Crystals that contain cobalt: maximum atomic spin moments from calculation

Quantum ESPRESSO 7.5 calculations at the PBEsol level supplied the maximum atomic spin moments of the 20 crystals that contain cobalt collected here. Mean atomic masses are fixed by the formula alone and are not outputs of the calculations.

```
crystal,structure,mean atomic mass (u),max. spin moment of an atom (μB)
CdCo2Ge,Heusler,76,0.300
MnCoNi5Pt,Pmmm,75,3.065
FeCoB,Ima2,42,1.964
MgCoO2,Pmn2_1,29,2.350
YCo3Ni2,Cmmm,64,1.557
Co3Pt2Re3,Amm2,141,1.506
Fe2CoNi,Pmmm,57,2.558
Al2Co2Cu,I4/mmm,47,1.346
AlFeCoNi,P4mm,50,2.820
Al4CoCuO8,F-43m,26,2.526
Al2CoIr,P4/mmm,76,0.183
AlCo2Cu2,Imm2,54,1.599
Co2RhRu,R-3m,80,1.463
Co2NiPtSi2Ge2,Pmm2,72,0.472
MnCoPd2,Pmmm,82,3.555
Fe2CoNi3B6,Amm2,34,1.003
Ca2ZnCoSi4O12,C2,25,2.500
TiVMnCo,P4mm,53,0.685
Co5Pt,P2/m,82,1.790
Co3Pd,P4/mmm,71,1.843
```

At the top stands MnCoPd2, whose maximum atomic spin moment of 3.555 μB is the largest in the table. At the other end lies Al2CoIr, at 0.183 μB. Knowing the mean atomic mass of a crystal here says little about its maximum atomic spin moment. With mean atomic masses of 76 u and 75 u, CdCo2Ge and MnCoNi5Pt are almost level in mean atomic mass, but not in maximum atomic spin moment, where they reach 0.300 μB and 3.065 μB. The 3 crystals that contain oxygen have a mean maximum atomic spin moment of 2.459 μB, against 1.630 μB for the rest.